This table covers 11 crystals with the zinc-blende structure. Their density, band gap and mean nearest-neighbour distance were calculated in VASP 6.6.1 at the BLYP level.

```
crystal  density (g/cm³)  band gap (eV)  mean nearest-neighbour distance (Å)
BN                 3.401           4.84                                1.579
GaAs               4.750           0.00                                2.542
BeSe               4.051           3.01                                2.271
YSe                4.075           0.00                                2.811
BP                 2.862           1.58                                1.989
BeS                2.285           3.49                                2.132
ZnS                3.802           1.78                                2.400
SiGe               3.599           0.63                                2.471
BAs                4.896           1.46                                2.114
MgO                2.699           3.67                                2.004
AlSb               3.891           0.86                                2.742
```

Broadly, a higher density goes with a smaller band gap in this set. Despite a density of 4.051 g/cm³, higher than the 3.599 g/cm³ of SiGe, BeSe has a band gap of 3.01 eV, which is larger than the 0.63 eV of SiGe. BN is another exception: its density of 3.401 g/cm³ is higher than the 2.285 g/cm³ of BeS, yet its band gap of 4.84 eV is larger than the 3.49 eV of BeS. In this set, the density is highest for BAs (4.896 g/cm³) and lowest for BeS (2.285 g/cm³). With BLYP, volumes usually come out slightly too large, and densities correspondingly slightly too low.